Consider the following 17 crystals that contain aluminium. Their effective hole mass and band gap were calculated using Elk 10.4.9 at the PBE level, and the results are given in the table. Before these calculations were made, each structure was relaxed using PBEsol. Unlike the other columns, the mean atomic mass needs no calculation beyond the formula itself.

| crystal | mean atomic mass (u) | hole mass (mₑ) | band gap (eV) |
|---|---|---|---|
| YAlN2 (R-3m) | 36 | 0.454 | 0.7 |
| Al4Sb3As (P-43m) | 69 | 0.183 | 0.8 |
| LuAlP2 (P3m1) | 66 | 1.539 | 1.6 |
| YAlN2 (P4/mmm) | 36 | 0.235 | 0.5 |
| LiAlO2 (R-3m) | 16 | 1.760 | 6.5 |
| GaAl3As4 (P-43m) | 56 | 0.201 | 1.1 |
| Al3InSb2As2 (P-4m2) | 74 | 0.152 | 0.9 |
| AlIn2AsP2 (P3m1) | 66 | 0.157 | 0.7 |
| Al3As2P (P3m1) | 44 | 0.276 | 1.4 |
| LaAlP2 (P3m1) | 57 | 0.496 | 0.5 |
| YAlN2 (P-4m2) | 36 | 1.198 | 0.9 |
| Al3AsP2 (I-4m2) | 36 | 0.313 | 1.5 |
| GaAlSb2 (P-4m2) | 85 | 0.098 | 0.5 |
| Al4As3P (P-43m) | 45 | 0.264 | 1.4 |
| Al2GaBAs4 (P-42m) | 54 | 0.185 | 0.5 |
| Al2SbP (P-4m2) | 52 | 0.242 | 0.6 |
| AlSb (zinc blende) | 74 | 0.180 | 1.2 |

At one end of the range of effective hole masses stands LiAlO2, with 1.760 mₑ. At the other end is GaAlSb2, with 0.098 mₑ. As a general tendency, where the effective hole mass is larger, the mean atomic mass is lower.

This does not hold for every pair. Although the effective hole mass of LuAlP2 (1.539 mₑ) is larger than that of YAlN2 (P4/mmm) (0.235 mₑ), the mean atomic mass of LuAlP2 is higher: 66 u against 36 u. Likewise, LaAlP2 has a larger effective hole mass than Al4As3P (0.496 mₑ and 0.264 mₑ respectively), while its mean atomic mass is higher (57 u and 45 u).